The longitudinal speed of sound, bulk modulus and formation energy given here for 16 crystals of three elements are calculated values, obtained with SevenNet-l3i5 in SevenNet. Unlike the other columns, the mean atomic mass is derived directly from the formula rather than calculated.

| crystal | structure | longitudinal speed of sound (km/s) | bulk modulus (GPa) | formation energy (eV/atom) | mean atomic mass (u) |
|---|---|---|---|---|---|
| Cs4AgF5 | C2/m | 1.817 | 6.4 | -2.3289 | 73.45 |
| In5CuSe8 | F-43m | 3.530 | 52.6 | -0.4722 | 90.67 |
| Y2ZnPt | P4/mmm | 3.719 | 82.7 | -0.8308 | 109.57 |
| Hf2MnAs2 | Cm | 3.539 | 86.0 | -0.7319 | 112.35 |
| YPtSb | half-Heusler | 4.019 | 99.7 | -1.2267 | 135.25 |
| MgHf4Pt | C2/m | 3.371 | 110.8 | -0.3560 | 155.56 |
| Al2Cu2Ag | R3m | 4.910 | 114.4 | -0.0871 | 57.79 |
| ZrAlCu2 | Heusler | 5.061 | 134.0 | -0.3669 | 61.32 |
| Mn3Ni3Sn2 | Amm2 | 4.681 | 135.2 | -0.0629 | 72.29 |
| B4P3N | P6_3mc | 10.581 | 174.5 | -0.2862 | 18.77 |
| YScN2 | P4/mmm | 8.102 | 175.6 | -1.7524 | 40.47 |
| TiMoC | R3m | 6.324 | 189.7 | -0.4803 | 51.94 |
| CrW7N8 | P3m1 | 5.043 | 214.3 | -0.3013 | 90.68 |
| CoNiPt2 | P2/m | 4.720 | 246.5 | -0.0391 | 126.95 |
| ZrCr3N4 | R-3m | 7.452 | 263.9 | -0.7207 | 37.91 |
| V2FeRu | P4/mmm | 6.397 | 274.5 | -0.2461 | 64.70 |

As a rule, crystals whose longitudinal speed of sound is higher also have a higher bulk modulus. One departure is seen for B4P3N, whose longitudinal speed of sound of 10.581 km/s is higher than the 4.720 km/s of CoNiPt2, while its bulk modulus of 174.5 GPa is lower than the 246.5 GPa of CoNiPt2. A further exception is formed by Y2ZnPt and MgHf4Pt: Y2ZnPt has the higher longitudinal speed of sound of the two (3.719 km/s against 3.371 km/s), yet its bulk modulus is lower than that of MgHf4Pt (82.7 GPa against 110.8 GPa). Although the longitudinal speed of sound is almost equal for Mn3Ni3Sn2 (4.681 km/s) and CoNiPt2 (4.720 km/s), the bulk modulus differs markedly, being 135.2 GPa and 246.5 GPa respectively.